# Substitution energy, change in volume per atom and density of states near the Fermi level of point defects in crystals that contain niobium

The substitution energy, change in volume per atom and density of states near the Fermi level of 6 point defects in crystals that contain niobium were calculated with r2SCAN, using the unnamed plane-wave code, and are collected in the table.

\begin{tabular}{lrrrrr}
\hline
crystal & crystal structure & defect & substitution energy (eV) & change in volume (\%) & DOS within 0.4 eV of the Fermi level (states/eV per atom) \\
\hline
NbN & WC type & La-doped, cell of 36 atoms & 3.936 & 3.0 & 0.216 \\
Nb2C & CdI2 type & Mn-doped, cell of 27 atoms & 1.268 & -1.1 & 0.413 \\
TaNb3Al12 & P2/m & Ge-doped, cell of 32 atoms & 0.745 & 0.0 & 0.188 \\
Nb & bcc & Cr-doped, cell of 32 atoms & 0.703 & -1.2 & 1.345 \\
Ta2Nb4C3 & Cm & Mo-doped, cell of 27 atoms & 0.686 & -0.7 & 0.344 \\
Nb3Te & Pm-3n & P-doped, cell of 32 atoms & -0.923 & -1.5 & 0.465 \\
\hline
\end{tabular}

Across the table, change in volume per atom and density of states near the Fermi level tend to run in opposite directions: crystals with a larger change in volume per atom mostly have a lower density of states near the Fermi level. La-doped NbN and Ge-doped TaNb3Al12 depart from this tendency. La-doped NbN has the larger change in volume per atom (3.0 % against 0.0 %), yet its density of states near the Fermi level (0.216 states/eV per atom) is higher than that of Ge-doped TaNb3Al12 (0.188 states/eV per atom).

The defects are neutral, and their energies refer to atoms exchanged with the pure elements.